This section collects minimum direct gap, effective electron mass and formation energy for 8 crystals of space group I4mm that contain oxygen. The values are results of PBEsol calculations carried out with VASP 6.6.1. Note on the table: the mean atomic mass follows from the formula and is not an output of the calculations.

| crystal | minimum direct gap (eV) | electron mass (mₑ) | mean atomic mass (u) | formation energy (eV/atom) |
|---|---|---|---|---|
| NaLi2CuO2 | 2.8 | 1.2 | 22.07 | -1.3960 |
| KLi2CuO2 | 3.1 | 0.9 | 24.75 | -1.3417 |
| KNa2CuO2 | 1.9 | 0.7 | 30.10 | -1.1314 |
| RbLi2CuO2 | 3.0 | 0.7 | 32.48 | -1.2876 |
| HfSnPb3O7 | 2.0 | 0.5 | 85.90 | -1.8755 |
| Ba3SrZr2Hf2O12 | 3.3 | 0.5 | 61.55 | -3.4353 |
| Sr3NbGaO7 | 1.0 | 0.4 | 44.79 | -2.8017 |
| YMgGaO4 | 3.4 | 0.3 | 35.28 | -2.5548 |

When the crystals are compared pairwise, the one with the higher mean atomic mass mostly has the smaller effective electron mass. An exception is found in HfSnPb3O7 and YMgGaO4. The mean atomic mass is 85.90 u for HfSnPb3O7 and 35.28 u for YMgGaO4, so HfSnPb3O7 has the higher mean atomic mass, while its effective electron mass, 0.5 mₑ, is larger than that of YMgGaO4, 0.3 mₑ.

Whether each of these crystals can be made is not answered by calculations of this type, and some exist only on paper.